We ran rVV10 calculations in the unnamed code for 10 carbon-doped crystals, and the table shows the resulting change in volume per atom, gap between filled and empty levels and distance to the site's neighbours.

| crystal | crystal structure | defect | change in volume (%) | gap between filled and empty levels (eV) | mean distance to neighbours (Å) |
|---|---|---|---|---|---|
| AlB6N7 | R3 | C-doped, cell of 56 atoms | 1.034 | 1.1 | 1.494 |
| BN | P-6m2 | C-doped, cell of 48 atoms | 0.520 | 0.5 | 1.513 |
| BP | R3m | C-doped, cell of 50 atoms | -2.017 | 0.0 | 1.559 |
| SiS2 | CdI2 type | C-doped, cell of 72 atoms | -0.469 | 0.7 | 1.951 |
| TiPBr | P3m1 | C-doped, cell of 27 atoms | -2.105 | 0.0 | 1.973 |
| GeSe | Pnma | C-doped, cell of 32 atoms | -0.944 | 0.6 | 1.981 |
| MoS2 | P6_3/mmc | C-doped, cell of 24 atoms | -0.576 | 0.2 | 2.040 |
| MoSe2 | P6_3/mmc | C-doped, cell of 24 atoms | -0.999 | 0.3 | 2.041 |
| InSe | R3m | C-doped, cell of 28 atoms | -3.465 | 0.0 | 2.172 |
| As2S3 | C2/m | C-doped, cell of 30 atoms | 0.303 | 0.0 | 2.452 |

Looking at gap between filled and empty levels and change in volume per atom side by side, most crystals with a larger gap between filled and empty levels also show a larger change in volume per atom. An example that goes the other way: the gap between filled and empty levels of C-doped MoSe2 (0.3 eV) is larger than that of C-doped As2S3 (0.0 eV), and still C-doped MoSe2 has a smaller change in volume per atom, -0.999 % compared with 0.303 %.